### Density, maximum zone-centre phonon frequency without LO shift, minimum optical phonon frequency and mean nearest-neighbour distance results for crystals that contain oxygen

Calculations with PET-OMat-S in UPET were carried out for 15 crystals that contain oxygen. The table lists the resulting density, maximum zone-centre phonon frequency without LO shift, minimum optical phonon frequency and mean nearest-neighbour distance.

\begin{tabular}{lrrrrr}
\hline
crystal & structure & density (g/cm³) & max. phonon at Γ, no LO shift (cm⁻¹) & min. optical phonon at Γ (cm⁻¹) & mean nearest-neighbour distance (Å) \\
\hline
TaO2 & P4\_2/mnm & 9.866 & 671 & 78.7 & 2.0163 \\
AlInAu2O4 & R-3m & 9.357 & 660 & 44.0 & 2.0715 \\
Ru2SnPbO6 & P4/mmm & 8.241 & 630 & -151.7 & 2.1458 \\
AuSbO2 & R-3m & 8.204 & 557 & -84.9 & 2.1150 \\
NaLaHf2O6 & I-42m & 7.581 & 805 & -121.3 & 2.1752 \\
Ba2LaTaO6 & Fm-3m & 6.826 & 789 & -126.5 & 2.2646 \\
TiPbSO2 & P4/mmm & 6.730 & 380 & -336.3 & 2.2511 \\
BeCd3O4 & I-42m & 6.210 & 610 & 80.5 & 1.8912 \\
ScCd2AsO6 & P4/mmm & 6.059 & 808 & -267.1 & 2.0439 \\
Cr3SnO8 & Pmmm & 5.208 & 774 & 91.1 & 1.9513 \\
LiGaO2 & P4/mmm & 5.196 & 658 & -91.1 & 1.9223 \\
ZrTiO4 & P2/c & 4.272 & 778 & 109.7 & 1.9658 \\
CrP2O6 & P-31m & 4.121 & 838 & 210.0 & 1.7736 \\
SiO2 & P3\_121 & 2.501 & 1134 & 118.2 & 1.6262 \\
Li3PO4 & I-42m & 2.433 & 964 & 242.5 & 1.7180 \\
\hline
\end{tabular}

The mean nearest-neighbour distance was largest for Ba2LaTaO6 (2.2646 Å) and smallest for SiO2 (1.6262 Å). A higher minimum optical phonon frequency mostly went together with a smaller mean nearest-neighbour distance. The trend did not hold for TaO2 compared with LiGaO2. Although TaO2 had the higher minimum optical phonon frequency (78.7 cm⁻¹ versus -91.1 cm⁻¹), its mean nearest-neighbour distance (2.0163 Å) was larger than that of LiGaO2 (1.9223 Å). Another departure from the tendency was recorded for NaLaHf2O6 against ScCd2AsO6. Although NaLaHf2O6 had the higher minimum optical phonon frequency of the two (-121.3 cm⁻¹ versus -267.1 cm⁻¹), its mean nearest-neighbour distance was larger than that of ScCd2AsO6 (2.1752 Å versus 2.0439 Å).

The phonon frequencies were tabulated with imaginary values listed as negative numbers. Where a negative frequency appeared, the structure was judged not to be stable in this form.